Using Quantum ESPRESSO 7.5 with PBEsol+D3(BJ), the minimum direct gaps were calculated for 6 crystals with the zinc-blende structure, and the table below gives the values. Structural relaxation had already been done with PBEsol, and the calculations use those structures. As for the mean atomic mass, it follows from the formula rather than from the calculations.

| crystal | mean atomic mass (u) | minimum direct gap (eV) |
|---|---|---|
| GaP | 50.35 | 1.81 |
| CdS | 72.23 | 0.97 |
| InP | 72.90 | 0.55 |
| ZnS | 48.72 | 2.08 |
| CdSe | 95.69 | 0.44 |
| AlP | 28.98 | 3.12 |

Without exception, ranking these crystals by minimum direct gap gives the opposite sequence to ranking them by mean atomic mass.